## Films that contain palladium: work function, mean nearest-neighbour distance and surface energy

All values below are calculated results, not measurements: work function, mean nearest-neighbour distance and surface energy of 8 films that contain palladium, obtained with PBEsol using GPAW.

| crystal | crystal structure | film | work function (eV) | mean nearest-neighbour distance (Å) | surface energy (J/m²) |
|---|---|---|---|---|---|
| FePdSi4(11-20) | R-3m | 3.8 Å | 4.766 | 2.3144 | 1.6 |
| Ag3Pd(11-20) | P-6m2 | 5.6 Å | 4.404 | 2.7204 | 1.4 |
| Lu2Pd2Pb(100) | P4/mbm | 11.5 Å | 3.316 | 2.8087 | 1.3 |
| Y2Pd2Pb(100) | P4/mbm | 11.6 Å | 3.126 | 2.8300 | 1.3 |
| PdPtGe2(100) | Pmn2_1 | 3.6 Å | 4.925 | 2.5162 | 1.0 |
| Pd2SiGe(100) | P2_1 | 9.9 Å | 4.590 | 2.4664 | 0.8 |
| PdBi(10-10) | NiAs type | 14.7 Å | 4.232 | 2.7952 | 0.8 |
| PdSeS(001) | P2_1/c | 11.4 Å | 5.059 | 2.2722 | 0.7 |

Sorting by mean nearest-neighbour distance roughly reverses the order by work function, with a larger mean nearest-neighbour distance usually meaning a smaller work function. The tendency breaks for PdPtGe2(100) and FePdSi4(11-20). Although the mean nearest-neighbour distance of PdPtGe2(100) (2.5162 Å) is larger than that of FePdSi4(11-20) (2.3144 Å), the work function of PdPtGe2(100) (4.925 eV) is larger than that of FePdSi4(11-20) (4.766 eV). The work function of PdSeS(001) is the largest in the set (5.059 eV), and that of Y2Pd2Pb(100) is the smallest (3.126 eV).